### Density and effective hole mass in crystals that contain sulfur, calculated values

Below are 11 crystals that contain sulfur. The columns give their density and effective hole mass. These values come from PBEsol calculations in VASP.

| crystal | structure | density (g/cm³) | hole mass (mₑ) |
|---|---|---|---|
| Cd2Pb2TeS3 | R3m | 5.63 | 0.33 |
| ZnCd3Te2SeS | Pm | 5.58 | 0.15 |
| Zn4TeSeS2 | P3m1 | 5.00 | 0.25 |
| Ta2Te2S9 | Fdd2 | 4.90 | 1.04 |
| Ba4Zr3HfS12 | P-1 | 4.76 | 0.34 |
| CsRbSI3Br3 | R3m | 4.53 | 0.84 |
| LiZr2BiS6 | Pmm2 | 3.87 | 1.09 |
| CuAg2SeC3S2N3 | Cm | 3.35 | 0.63 |
| Al3GaS6 | R-3 | 3.18 | 0.69 |
| Be4SO3 | Imma | 2.70 | 0.80 |
| Li3NbS4 | P-43m | 1.85 | 2.00 |

The density mostly falls as the effective hole mass grows. A few crystals may break this pattern. Compare Ta2Te2S9 with CuAg2SeC3S2N3. The effective hole mass is larger for Ta2Te2S9, at 1.04 mₑ against 0.63 mₑ. The density of Ta2Te2S9, 4.90 g/cm³, is nevertheless higher than that of CuAg2SeC3S2N3, 3.35 g/cm³. Compare also LiZr2BiS6 with Be4SO3. The effective hole mass is larger for LiZr2BiS6, at 1.09 mₑ against 0.80 mₑ. The density does not follow. For LiZr2BiS6 it is 3.87 g/cm³, and for Be4SO3 it is 2.70 g/cm³, so it is higher for LiZr2BiS6. Split the table by whether the crystals contain tellurium. The 4 that do have a mean density of 5.28 g/cm³. The rest have 3.46 g/cm³. Cd2Pb2TeS3 has the highest density in the table, at 5.63 g/cm³. Li3NbS4 has the lowest, at 1.85 g/cm³.